For 9 aluminium-doped crystals that contain zinc, the distance to the site's neighbours, change in volume per atom and substitution energy were calculated in VASP 6.6.1 at the PBE level and are listed below.

```
crystal   crystal structure                      defect  mean distance to neighbours (Å)  change in volume (%)  substitution energy (eV)
ZnSnO3                  R-3  Al-doped, cell of 40 atoms                             1.96                  -2.1                     -1.49
MgZn3O4                Amm2  Al-doped, cell of 32 atoms                             1.81                  -0.2                     -2.75
Mg2Zn3O5                R3m  Al-doped, cell of 30 atoms                             1.82                  -0.2                     -2.55
ZnPt6Sn              P4/mmm  Al-doped, cell of 32 atoms                             2.79                  -0.1                     -1.45
VZn3             Cu3Au type  Al-doped, cell of 32 atoms                             2.71                   0.0                     -0.54
ZnGeN2                  R3m  Al-doped, cell of 28 atoms                             1.90                   0.0                     -2.60
ZnHg2Te3               Imm2  Al-doped, cell of 30 atoms                             2.69                   0.9                      0.18
ZnSiN2               Pna2_1  Al-doped, cell of 32 atoms                             1.87                   1.3                      1.88
Zn6TeS5                P3m1  Al-doped, cell of 36 atoms                             2.33                   1.5                      0.85
```

Change in volume per atom and substitution energy tend to rise together here, with some exceptions. One exception: Al-doped ZnGeN2 has the larger change in volume per atom (0.0 % against -2.1 % for Al-doped ZnSnO3), yet its substitution energy (-2.60 eV) is lower than that of Al-doped ZnSnO3 (-1.49 eV).